## Lattice parameter a and density of crystals of the CsCl type

In the following table, 12 crystals of the CsCl type are compared by their lattice parameter a and density. These values come from calculations with PET-OMat-S in UPET 0.3.1.

```
crystal  a (Å)  density (g/cm³)
RuMo      3.11           10.868
HfIn      3.53           11.058
CuIr      2.98           16.122
PbO       3.21           11.206
AuPd      3.22           15.143
ZrMo      3.34            8.349
BaLi      4.42            2.778
GaIr      3.06           15.210
YNi       3.38            6.361
AlIr      3.01           13.290
YCd       3.75            6.332
InIr      3.26           14.781
```

On the whole, the lattice parameter a tends to be smaller where the density is higher. An exception is InIr: its density is higher than that of RuMo (14.781 g/cm³ against 10.868 g/cm³), yet its lattice parameter a is larger (3.26 Å against 3.11 Å). The same kind of deviation appears for HfIn and ZrMo. The density of HfIn is higher (11.058 g/cm³ against 8.349 g/cm³), while its lattice parameter a, 3.53 Å, is larger than the value of 3.34 Å for ZrMo. CuIr has the highest density in the table (16.122 g/cm³), while the lowest density belongs to BaLi (2.778 g/cm³).